For 6 crystals of space group P4_2/mnm that contain phosphorus, the table gives the lattice parameter a and formation energy as calculated with PBEsol in the unnamed code.

```
crystal,a (Å),formation energy (eV/atom)
LuNi4P2,6.941,-0.91
LuCo4P2,6.910,-0.85
LuPd4P2,7.765,-0.84
LuPt4P2,7.879,-0.79
NbNi4P2,6.767,-0.73
MgCu4P2,7.085,-0.26
```

No consistent trend links the lattice parameter a to the formation energy among the crystals listed. Along LuNi4P2 6.941 Å, LuPd4P2 7.765 Å, LuPt4P2 7.879 Å, one element descends its group and the lattice parameter a rises with each step. LuPt4P2 has the largest lattice parameter a in the table (7.879 Å), and NbNi4P2 has the smallest lattice parameter a (6.767 Å).